**Results for crystals that contain ruthenium: density and mean nearest-neighbour distance**

Calculated density and mean nearest-neighbour distance for 16 crystals that contain ruthenium are tabulated here. Method: r2SCAN+D3(BJ), program: the unnamed code. The atomic mass column is taken from the formula and was not calculated.

| crystal | structure | mean atomic mass (u) | density (g/cm³) | mean nearest-neighbour distance (Å) |
|---|---|---|---|---|
| Ta2CuRu | P4mm | 131.63 | 14.46 | 2.64 |
| RhRu11 | Amm2 | 101.22 | 12.58 | 2.62 |
| Ru3Mo | P6_3/mmc | 99.79 | 12.00 | 2.67 |
| Nb2CuRu | Cmmm | 87.61 | 9.64 | 2.74 |
| RuSe2 | rutile | 86.34 | 7.16 | 2.43 |
| IrRuO4 | Cmmm | 59.55 | 9.47 | 1.94 |
| RuS2 | Pa-3 | 55.06 | 6.22 | 2.23 |
| RuS2 | Pnnm | 55.06 | 6.02 | 2.26 |
| RuS2 | rutile | 55.06 | 5.34 | 2.31 |
| Ba2AlRuO6 | Fm-3m | 49.87 | 6.78 | 2.12 |
| RuP3 | P-1 | 48.50 | 5.34 | 2.22 |
| Sr3ZrRuO7 | I4mm | 47.26 | 5.63 | 2.14 |
| BaCaAlRuO6 | F-43m | 40.15 | 5.78 | 2.08 |
| CaRu2O6 | P-31m | 37.58 | 5.05 | 1.98 |
| Ca2AlRuO6 | Fm-3m | 30.42 | 4.69 | 2.03 |
| Mg3RuC4 | Immm | 27.75 | 4.21 | 1.80 |

The density ranges from 4.21 g/cm³ for Mg3RuC4 to 14.46 g/cm³ for Ta2CuRu. In most cases a higher mean atomic mass comes with a higher density.

Not every pair follows this. For RuS2 (rutile) the mean atomic mass is 55.06 u, for BaCaAlRuO6 it is 40.15 u, yet the density of RuS2 (rutile), at 5.34 g/cm³, is lower than the 5.78 g/cm³ of BaCaAlRuO6. Volume per atom: 17.1 Å³ for RuS2 (rutile), 11.5 Å³ for BaCaAlRuO6. This alone explains why RuS2 (rutile) is the less dense crystal even with heavier atoms, since density is mean atomic mass over volume per atom. Crystals that contain calcium, 3 in all, show a mean density of 5.17 g/cm³. For the others the mean is 8.07 g/cm³.